The values in the following table are the minimum optical phonon frequency and mean nearest-neighbour distance of 9 crystals that contain manganese. I obtained them from PET-OMat-S calculations carried out in UPET.

\begin{tabular}{lrrr}
\hline
crystal & structure & min. optical phonon at Γ (cm⁻¹) & mean nearest-neighbour distance (Å) \\
\hline
Ba2Mn2BiSb3 & I4mm & -110.59 & 3.07 \\
MnCdSe2 & R3m & 36.59 & 2.58 \\
TaMn6Al3As3 & P-6m2 & 77.76 & 2.54 \\
MnFe2Ni8Pt & P4mm & 96.07 & 2.51 \\
Mn2SeS & R-3m & 111.44 & 2.57 \\
Mn2CoNi12Pt & I4/mmm & 111.50 & 2.50 \\
Mn2NiPt & Pmmm & 128.96 & 2.60 \\
Mn4Co2SiSn & P-4m2 & 132.89 & 2.48 \\
MnCo2Ni & Pmma & 140.45 & 2.47 \\
\hline
\end{tabular}

A higher minimum optical phonon frequency mostly goes with a smaller mean nearest-neighbour distance in this table. The mean nearest-neighbour distance of Mn2NiPt is larger than that of TaMn6Al3As3 (2.60 Å against 2.54 Å), even though Mn2NiPt has the higher minimum optical phonon frequency (128.96 cm⁻¹ against 77.76 cm⁻¹). Of the crystals listed, MnCo2Ni has the highest minimum optical phonon frequency, 140.45 cm⁻¹, and Ba2Mn2BiSb3 the lowest, -110.59 cm⁻¹. Taking only the 3 crystals that contain cobalt, I get a mean minimum optical phonon frequency of 128.28 cm⁻¹. For the rest the mean is 56.70 cm⁻¹. Imaginary frequencies are written here with a minus sign. When the table contains one, the structure is not stable in the form shown.